For 16 crystals that contain indium, the table gives the band gaps as calculated with B3LYP in VASP 6.6.1. The crystal structures used here are relaxed beforehand with PBEsol. The mean atomic mass is not a calculated result. It follows from the formula.

```
crystal       structure  band gap (eV)  mean atomic mass (u)
Sc2InBN4           P2/m          1.702                 33.95
GaInAsP              Cm          1.105                 72.61
InCuW2O8           C2/c          1.908                 56.17
AlInAs2           P-4m2          1.765                 72.91
AlGaInN3           P3m1          2.429                 42.26
LuSc2InN4          P2/m          2.282                 54.47
InSb        zinc blende          0.685                118.29
VInO4            I4_1/a          3.362                 38.29
YAlIn2O6             R3          4.586                 44.15
AlGaIn2Sb4          R3m          0.587                101.67
InH3O3           P6_3/m          4.546                 23.69
GaIn2N3            P3m1          1.390                 56.90
AlGaInSb3            Cm          1.081                 96.13
MgInSe2I           P2/m          1.663                 84.79
InBN2             P-4m2          2.466                 38.41
In2AsP            P-4m2          1.182                 83.88
```

YAlIn2O6 shows the largest band gap in the table, at 4.586 eV, while AlGaIn2Sb4 has the smallest, at 0.587 eV. Crystals with a higher mean atomic mass mostly have a smaller band gap. Compare YAlIn2O6 with Sc2InBN4: YAlIn2O6 has the higher mean atomic mass, 44.15 u against 33.95 u, while its band gap of 4.586 eV is larger than the 1.702 eV of Sc2InBN4. The tendency also fails for MgInSe2I and GaInAsP. MgInSe2I reaches a higher mean atomic mass than GaInAsP, 84.79 u against 72.61 u, and still ends up with a larger band gap: 1.663 eV compared with 1.105 eV. On average, the band gap comes to 3.601 eV for the 4 crystals that contain oxygen and to 1.528 eV for the rest.